The table lists ionisation energy and minimum direct gap for 13 films with (001) faces that contain sulfur, calculated with r2SCAN in the unnamed code.

| crystal | crystal structure | film | ionisation energy (eV) | minimum direct gap (eV) |
|---|---|---|---|---|
| KNa2SbS4(001) | I-42m | 3.9 Å | 6.46 | 2.9 |
| LiCu4As3S4(001) | – | 11 Å, Li at the surface | 4.47 | 0.2 |
| CaSO4(001) | Cmcm | 10.5 Å | 7.45 | 6.9 |
| MgNb2S4(001) | Pnnm | 8.4 Å | 4.35 | 0.2 |
| Ag2SO3(001) | P2_1/c | 14.1 Å | 6.21 | 3.0 |
| La5Bi5S2O18(001) | – | 10 Å, S at the surface | 6.12 | 0.7 |
| Ba2SrS3(001) | Immm | 13.2 Å | 3.87 | 2.5 |
| RuS2(001) | Pa-3 | 8.4 Å | 5.13 | 1.1 |
| PbS(001) | rock salt | 5.9 Å | 4.66 | 2.1 |
| BaTiS4(001) | C2/c | 13.9 Å | 5.44 | 1.7 |
| TaInSe2S2(001) | P2_1/c | 6.3 Å | 5.96 | 1.2 |
| Li2SO4(001) | P2_1/c | 7.9 Å | 7.28 | 6.6 |
| Bi2SO2(001) | Pnnm | 9.5 Å | 4.87 | 0.9 |

By and large, the crystals with the larger minimum direct gap are also those with the higher ionisation energy. Compare Ba2SrS3(001) with La5Bi5S2O18(001). With 2.5 eV, Ba2SrS3(001) has the larger minimum direct gap (against 0.7 eV), yet its ionisation energy of 3.87 eV is lower than the 6.12 eV of La5Bi5S2O18(001). Mean minimum direct gap: 3.6 eV for the 5 crystals that contain oxygen, 1.5 eV for the rest.